Crystals of space group P6_3/mmc: densities of states near the Fermi level

Here we look at 7 crystals of space group P6_3/mmc. Their densities of states near the Fermi level were calculated with PBE+SOC, using FLEUR MaX-R8.1, and are collected in the table. A relaxation with PBEsol preceded these calculations and provided the crystal structures. The mean atomic mass is not a result of the calculations. It follows directly from the chemical formula.

```
crystal,DOS within 0.2 eV of the Fermi level (states/eV per atom),mean atomic mass (u)
Ag,0.274,107.9
Si,0.405,28.1
Al,0.407,27.0
Ge,0.443,72.6
Ni2Ge,0.600,63.3
NiPtGe,0.602,108.8
Ti2Ga,1.148,55.2
```

The mean atomic mass does not follow the density of states near the Fermi level in any clear way for these crystals. The highest density of states near the Fermi level in the table is that of Ti2Ga, at 1.148 states/eV per atom. At the other end stands Ag, with 0.274 states/eV per atom.